In this section we turn to 9 point defects in crystals that contain copper, whose change in volume per atom and distance to the site's neighbours were calculated with r2SCAN using the unnamed plane-wave code and are set out in the table below.

| crystal | crystal structure | defect | change in volume (%) | mean distance to neighbours (Å) |
|---|---|---|---|---|
| Cu2ZnSnSe4 | I-4 | Sb-doped, cell of 32 atoms | 5.3 | 2.782 |
| Ti2Cu | I4/mmm | Co-doped, cell of 27 atoms | -0.9 | 2.754 |
| CdCu2GeTe4 | I-42m | 5% Bi | 0.2 | 2.691 |
| CuSbS2 | Pnma | 12.5% I | 7.4 | 2.642 |
| CdCu2GeS4 | Pmn2_1 | Bi-doped, cell of 32 atoms | 3.4 | 2.622 |
| SrCu4As2 | R-3m | 25% S | 1.4 | 2.535 |
| Cu2SiS3 | Cmc2_1 | Ag-doped, cell of 36 atoms | 1.7 | 2.490 |
| Cu2S | P4_32_12 | 6.25% P | 0.1 | 2.269 |
| ScInCu2O4 | P-3m1 | Sn-doped, −1% biaxial strain in the (0001) plane, cell of 32 atoms | 0.5 | 2.105 |

No clear connection between the distance to the site's neighbours and the change in volume per atom can be made out in this table.